**Distance to the site's neighbours, gap between filled and empty levels and maximum atomic spin moment across point defects in crystals that contain magnesium**

For 8 point defects in crystals that contain magnesium I calculated the distance to the site's neighbours, gap between filled and empty levels and maximum atomic spin moment with PBEsol, using VASP 6.6.1, and collected the results below.

| crystal | crystal structure | defect | mean distance to neighbours (Å) | gap between filled and empty levels (eV) | max. spin moment of an atom (μB) |
|---|---|---|---|---|---|
| MgS | P6_3mc | P-doped, cell of 48 atoms | 2.5238 | 0.00 | 0.289 |
| Mg2TiO4 | spinel | 12.5% Cl | 2.4191 | 0.49 | 0.499 |
| MgZn3Cl8 | P1 | S-doped, cell of 24 atoms | 2.2629 | 0.76 | 0.507 |
| MgZnO2 | C2/m | Ag-doped, cell of 36 atoms | 2.2582 | 0.18 | 0.358 |
| Mg2GeSnN4 | Pc | 12.5% Cu | 2.0594 | 0.00 | 0.455 |
| MgZn2CdO4 | Pm | 12.5% N | 2.0476 | 0.00 | 0.424 |
| MgTiO3 | R-3 | 25% Nb | 2.0189 | 0.00 | 0.391 |
| MgCr2O4 | I4_1/amd | Zn-doped, cell of 28 atoms | 1.9544 | 1.31 | 2.703 |

On the whole, maximum atomic spin moment goes up with gap between filled and empty levels: where the gap between filled and empty levels is larger, the maximum atomic spin moment tends to be larger too. Compare Ag-doped MgZnO2 and Mg2GeSnN4 with 12.5% Cu: Ag-doped MgZnO2 has a gap between filled and empty levels of 0.18 eV and Mg2GeSnN4 with 12.5% Cu one of 0.00 eV, so Ag-doped MgZnO2 has the larger gap between filled and empty levels. Its maximum atomic spin moment is smaller, though: 0.358 μB for Ag-doped MgZnO2, 0.455 μB for Mg2GeSnN4 with 12.5% Cu.